For 8 films with (100) faces we calculated the minimum direct gap and ionisation energy with HSE06@PBE in GPAW, and the table collects the results. We took the structures as relaxed with PBEsol and did not relax them again.

| crystal | crystal structure | film | minimum direct gap (eV) | ionisation energy (eV) |
|---|---|---|---|---|
| SnPb3Te2Se2(100) | C2/m | 14.4 Å | 0.6 | 4.13 |
| Al3BiAs2(100) | I-4m2 | 10.4 Å | 1.4 | 4.85 |
| Al5AsP4(100) | I-4 | 8.7 Å | 1.5 | 5.65 |
| MgZnHgTe3(100) | Imm2 | 8.9 Å | 2.1 | 5.66 |
| Al2GaAs3(100) | I-4m2 | 4.0 Å | 2.5 | 5.92 |
| GeO2(100) | rutile | 8.9 Å | 3.9 | 9.82 |
| HfO2(100) | P4_2/nmc | 12.4 Å | 5.3 | 6.61 |
| Mg3H2Cl2F2(100) | – | 7 Å, F at the surface | 6.0 | 7.58 |

The minimum direct gap and the ionisation energy mostly go up together here. Where the minimum direct gap is larger, the ionisation energy is usually higher too. Not every pair fits. For HfO2(100) the minimum direct gap is 5.3 eV and for GeO2(100) it is 3.9 eV, so HfO2(100) is ahead there. Its ionisation energy, however, is lower: 6.61 eV for HfO2(100), 9.82 eV for GeO2(100). The minimum direct gap spans from 0.6 eV for SnPb3Te2Se2(100) up to 6.0 eV for Mg3H2Cl2F2(100).